# Table of volume per atom and band gap for crystals that contain sulfur

The table below lists the volume per atom and band gap of 14 crystals that contain sulfur, all calculated with PBE in CP2K 2026.2.

<table>
<tr><th>crystal</th><th>volume per atom (Å³)</th><th>band gap (eV)</th></tr>
<tr><td>Ta3S4 (P6_3/m)</td><td>19.140</td><td>0.00</td></tr>
<tr><td>Pd2Pt2Te2SeS (P3m1)</td><td>20.534</td><td>0.00</td></tr>
<tr><td>HfSnS4 (Imma)</td><td>24.074</td><td>0.20</td></tr>
<tr><td>RhS2 (Pa-3)</td><td>15.993</td><td>0.00</td></tr>
<tr><td>ScZn2CuS4 (I-42m)</td><td>20.794</td><td>1.55</td></tr>
<tr><td>Sb3S4 (P6_3/m)</td><td>25.892</td><td>0.00</td></tr>
<tr><td>GeSnTeS (Cm)</td><td>27.498</td><td>0.50</td></tr>
<tr><td>Hf2SN2 (P-3m1)</td><td>14.223</td><td>0.91</td></tr>
<tr><td>Zr2SO (P-6m2)</td><td>15.189</td><td>0.00</td></tr>
<tr><td>Cd2Hg2Se3S (Pm)</td><td>29.439</td><td>0.00</td></tr>
<tr><td>ReMoC2S2 (P2/m)</td><td>14.498</td><td>0.00</td></tr>
<tr><td>Mg2SeS (P-4m2)</td><td>25.536</td><td>2.53</td></tr>
<tr><td>In8Te6SeS (Cmm2)</td><td>32.974</td><td>0.00</td></tr>
<tr><td>HfSO (half-Heusler)</td><td>15.537</td><td>1.34</td></tr>
</table>

For these crystals, the volume per atom and the band gap seem to vary independently of each other. The largest volume per atom belongs to In8Te6SeS (32.974 Å³). The smallest volume per atom belongs to Hf2SN2 (14.223 Å³).